# Calculated formation energy, effective hole mass and effective electron mass for crystals of space group Pm that contain selenium

For 13 crystals of space group Pm that contain selenium, the formation energy, effective hole mass and effective electron mass given here come from rev-vdW-DF2 calculations run in CP2K.

```json
[
  {"crystal": "Ge8TeSe5S2", "formation energy (eV/atom)": -0.2888, "hole mass (mₑ)": 0.4, "electron mass (mₑ)": 0.260},
  {"crystal": "Ge4Se3S", "formation energy (eV/atom)": -0.3402, "hole mass (mₑ)": 0.5, "electron mass (mₑ)": 0.268},
  {"crystal": "Bi4Se4IBr3", "formation energy (eV/atom)": -0.6398, "hole mass (mₑ)": 0.8, "electron mass (mₑ)": 0.309},
  {"crystal": "W3MoTe2Se2S4", "formation energy (eV/atom)": -0.6486, "hole mass (mₑ)": 1.0, "electron mass (mₑ)": 0.555},
  {"crystal": "Bi4Se4I3Br", "formation energy (eV/atom)": -0.5887, "hole mass (mₑ)": 0.9, "electron mass (mₑ)": 0.298},
  {"crystal": "MoSeS", "formation energy (eV/atom)": -0.8350, "hole mass (mₑ)": 0.9, "electron mass (mₑ)": 0.688},
  {"crystal": "W3MoTe3SeS4", "formation energy (eV/atom)": -0.5770, "hole mass (mₑ)": 1.1, "electron mass (mₑ)": 0.561},
  {"crystal": "GePbSeS", "formation energy (eV/atom)": -0.4598, "hole mass (mₑ)": 0.3, "electron mass (mₑ)": 0.349},
  {"crystal": "WMo3Te4Se3S", "formation energy (eV/atom)": -0.4071, "hole mass (mₑ)": 1.4, "electron mass (mₑ)": 0.808},
  {"crystal": "Ge8Se7S", "formation energy (eV/atom)": -0.3240, "hole mass (mₑ)": 0.4, "electron mass (mₑ)": 0.262},
  {"crystal": "Ge3SnTe2Se2", "formation energy (eV/atom)": -0.2590, "hole mass (mₑ)": 0.2, "electron mass (mₑ)": 0.238},
  {"crystal": "WMo3Te3Se3S2", "formation energy (eV/atom)": -0.5213, "hole mass (mₑ)": 1.1, "electron mass (mₑ)": 0.737},
  {"crystal": "Ge2Sn2TeSe3", "formation energy (eV/atom)": -0.3026, "hole mass (mₑ)": 0.3, "electron mass (mₑ)": 0.280}
]
```

Where the effective electron mass is larger, the formation energy is mostly lower. WMo3Te4Se3S and Bi4Se4IBr3 go against this tendency: WMo3Te4Se3S has the larger effective electron mass (0.808 mₑ against 0.309 mₑ), yet its formation energy is higher (-0.4071 eV/atom against -0.6398 eV/atom).